### Formation energies computed for crystals of space group Cm that contain tin

Table 1 gives calculated values of formation energies for 14 crystals of space group Cm that contain tin. The calculations used PET-OMat-S and were run in UPET. The column of mean atomic masses is derived from the formulas, not from the calculations.

| crystal | mean atomic mass (u) | formation energy (eV/atom) |
|---|---|---|
| Si9Sn | 37.15 | 0.05 |
| Si8GeSn2C | 45.56 | 0.32 |
| SnGeSiC | 57.86 | 0.39 |
| Si2GeSn | 61.88 | 0.31 |
| CaCu2SnSe3S | 69.36 | -0.66 |
| Si4Ge6SnPb | 72.84 | 0.10 |
| Si3Ge8Sn3 | 72.96 | 0.07 |
| GeSn3C2 | 75.46 | 0.68 |
| Ge3Sn | 84.15 | 0.03 |
| SiSn11 | 111.16 | 0.04 |
| AgSnSb3 | 118.37 | 0.18 |
| Sn2Pb3Se4S | 120.70 | -0.51 |
| SiSn3Pb2 | 133.10 | 0.19 |
| GeSnPb3 | 162.59 | 0.22 |

The formation energy ranges from -0.66 eV/atom for CaCu2SnSe3S to 0.68 eV/atom for GeSn3C2. The formation energy varies without a clear dependence on the mean atomic mass. The mean atomic mass is almost identical for AgSnSb3 (118.37 u) and Sn2Pb3Se4S (120.70 u). The formation energy, by contrast, is 0.18 eV/atom for AgSnSb3 and -0.51 eV/atom for Sn2Pb3Se4S.